### Computed values of band gaps, crystals that contain sulfur

Listed below are the band gaps of 8 crystals that contain sulfur, as calculated with HSE06 in VASP. Before these calculations, all structures were relaxed with PBEsol. Unlike the other columns, the mean atomic mass is simply worked out from the formula.

| crystal | structure | band gap (eV) | mean atomic mass (u) |
|---|---|---|---|
| Mg4As2S | P3m1 | 0.00 | 39.87 |
| CaZrHg2S4 | Pc | 1.60 | 82.59 |
| CaHfS3 | P3m1 | 2.01 | 62.95 |
| MgZn2SeS2 | I-4m2 | 3.19 | 49.69 |
| Ca2SeS | P-6m2 | 3.63 | 47.80 |
| MgS | rock salt | 3.82 | 28.18 |
| MgS | zinc blende | 4.57 | 28.18 |
| Na2AlBS4 | I-4 | 4.80 | 26.50 |

On the whole, a larger band gap tends to come with a lower mean atomic mass. CaHfS3 and Mg4As2S go against this tendency. With a band gap of 2.01 eV, CaHfS3 is above Mg4As2S (0.00 eV), while the mean atomic mass of CaHfS3, 62.95 u, is higher than that of Mg4As2S, 39.87 u. Looking at the band gap column, the values range from 0.00 eV for Mg4As2S up to 4.80 eV for Na2AlBS4.